**Formation energy, elastic constant C11, volume per atom and transverse speed of sound in a set of crystals that contain tantalum**

What follows is a table of 7 crystals that contain tantalum with their formation energy, elastic constant C11, volume per atom and transverse speed of sound. None of the values is measured. All were calculated at the PET-OMat-S level using UPET 0.3.1.

```
crystal      structure  formation energy (eV/atom)  C11 (GPa)  volume per atom (Å³)  transverse speed of sound (km/s)
Ta3Nb2          I4/mmm                      0.0033        227                18.266                               1.3
TiTa2Nb2WN6        P-6                     -1.0483        469                11.333                               3.8
TaSi2C3          I-4m2                      0.0295        368                11.728                               3.4
Ta2CuRu           P4mm                     -0.1031        260                15.612                               2.3
TiTaC             P3m1                     -0.6366        375                13.549                               2.9
TaMo2        CdI2 type                     -0.1098        349                16.506                               2.6
HfTaNbC3          I4mm                     -0.7400        506                11.686                               3.9
```

There is a tendency here: where the transverse speed of sound is higher, the elastic constant C11 is mostly higher as well. TaSi2C3 does not fit this tendency: its transverse speed of sound is higher than that of TiTaC (3.4 km/s against 2.9 km/s), yet its elastic constant C11 is lower (368 GPa against 375 GPa). No crystal in the table exceeds HfTaNbC3 in elastic constant C11, which reaches 506 GPa there, and none falls below Ta3Nb2, at 227 GPa.